The minimum direct gaps of crystals that contain bromine

The values in the table were not taken from experiment but calculated with rSCAN in VASP 6.6.1: they gave the minimum direct gaps of 9 crystals that contain bromine. The structures used here had first been relaxed with a different method, PBE. Only the mean atomic mass was independent of the calculations, being fixed by the formula of each crystal.

```
crystal                     mean atomic mass (u)  minimum direct gap (eV)
Cs2Sn2Br3Cl3 (P-4m2)                       84.93                      1.0
LiCuBr2 (P4/mmm)                           57.57                      1.8
Rb6Br4O (R-3c)                             77.13                      1.8
Cs6Br4O (R-3c)                            103.01                      2.1
CsPbBr3 (cubic perovskite)                115.96                      2.1
Sr2BrN (R-3m)                              67.29                      2.3
Cs2Pb2Br3Cl3 (P-4m2)                      102.63                      2.3
Na6IBrO2 (P4/mmm)                          37.67                      2.4
RbAgBr2 (P-3m1)                            88.29                      2.8
```

The mean atomic mass did not follow the minimum direct gap in any clear way here. In this set, the minimum direct gap ranged from 1.0 eV for Cs2Sn2Br3Cl3 to 2.8 eV for RbAgBr2.